**Mean nearest-neighbour distance, band gap and ionisation energy for films with (11-20) faces**

We calculated the mean nearest-neighbour distance, band gap and ionisation energy of 10 films with (11-20) faces. The method was PBE, and the program was Quantum ESPRESSO 7.5. The results are in the table.

```
crystal            crystal structure    film  mean nearest-neighbour distance (Å)  band gap (eV)  ionisation energy (eV)
Ca2PI(11-20)                    R-3m   4.3 Å                               2.8091          1.620                   3.997
MgZnCdTe3(11-20)                P3m1   6.8 Å                               2.7148          1.812                   5.390
GaInAsP(11-20)                   R3m  10.3 Å                               2.4871          0.936                   5.020
Ca2Zn2SeS3(11-20)               P3m1   8.3 Å                               2.4598          2.366                   5.164
Ga2BiP(11-20)                    R3m   4.2 Å                               2.4352          1.283                   4.920
Sc3InN4(11-20)                  R-3m   6.5 Å                               2.0965          0.992                   4.018
ScInO3(11-20)                    R3c   5.5 Å                               2.0424          1.956                   6.476
HgGeAsN(11-20)                  P3m1   3.9 Å                               2.0143          1.595                   5.183
Mg2ZnCdO4(11-20)                P3m1   5.0 Å                               1.9580          1.760                   5.617
AlWN2(11-20)                    P3m1   6.0 Å                               1.8834          0.339                   3.831
```

The band gap ranged from 0.339 eV for AlWN2(11-20) to 2.366 eV for Ca2Zn2SeS3(11-20). Ionisation energy and band gap tended to rise together. A higher ionisation energy usually came with a larger band gap. The tendency failed for GaInAsP(11-20) and Ca2PI(11-20). GaInAsP(11-20) had a higher ionisation energy (5.020 eV against 3.997 eV). But its band gap of 0.936 eV was smaller than the 1.620 eV of Ca2PI(11-20). Mg2ZnCdO4(11-20) was another exception. Its ionisation energy was higher than that of Ca2Zn2SeS3(11-20) (5.617 eV against 5.164 eV). Yet its band gap was smaller than that of Ca2Zn2SeS3(11-20) (1.760 eV against 2.366 eV). The mean band gap was 1.979 eV for the 3 crystals that contain zinc. It was 1.246 eV for all other crystals.